Table of outward shift of the neighbours and maximum shift of a host atom for point defects in crystals that contain indium

This table covers 17 point defects in crystals that contain indium. For each crystal it gives outward shift of the neighbours and maximum shift of a host atom, as calculated with PET-OMat-S in UPET.

```
crystal,crystal structure,defect,mean outward shift of neighbours (Å),max. shift of a host atom (Å)
TiInF4,P-43m,"Ti vacancy, cell of 23 atoms",2.047,2.047
In2Ag,I4/mcm,"In-on-Ag antisite, cell of 24 atoms",0.070,0.098
Al3Ga2InP6,Cm,"Ga vacancy (site 2 of 2), cell of 23 atoms",0.255,0.906
Al4InSb5,R3m,"Al vacancy (site 4 of 4), cell of 29 atoms",-0.520,2.125
In3SbPN,P3m1,"P-on-Sb antisite, cell of 24 atoms",-0.212,0.357
AlInIr6,P4/mmm,"Ir-on-Al antisite, cell of 32 atoms",-0.013,0.047
AlInCu2O4,P-3m1,"Cu-on-In antisite, cell of 32 atoms",-0.072,0.072
Ga4InSbP4,R3m,"Ga vacancy (site 3 of 4), cell of 29 atoms",-0.040,0.200
TaInO4,P2/c,"O vacancy (next to 1 In and 2 Ta), cell of 23 atoms",-0.151,0.762
In4Sb2AsP,Pm,"In vacancy (next to 1 P and 3 Sb), cell of 31 atoms",-0.455,0.687
Y3Al2GaIn2N8,Cm,"N vacancy (next to 2 Al, 1 Ga and 3 Y), cell of 31 atoms",0.034,0.488
AlGa2InO6,R3,"In-on-Ga antisite (site 1 of 2), cell of 40 atoms",0.116,0.160
Al4In2P5N,Cm,"P-on-Al antisite (site 3 of 4), cell of 24 atoms",-0.042,0.135
AlInAsP,R3m,"Al-on-As antisite (next to 3 Al and 1 In), cell of 32 atoms",0.072,0.096
AlGa3InSb5,R3m,"Sb vacancy (next to 4 Ga), cell of 29 atoms",-0.042,1.003
Al2Ga3InP6,P-4m2,"Al-on-P antisite (site 1 of 3), cell of 24 atoms",0.150,0.176
LiTi2InO6,R3,"Ti vacancy (site 1 of 2), cell of 39 atoms",0.363,0.565
```

The outward shift of the neighbours does not follow the maximum shift of a host atom in any clear way here. The maximum shift of a host atom ranges from 0.047 Å for the Ir-on-Al antisite in AlInIr6 to 2.125 Å for the Al vacancy in Al4InSb5.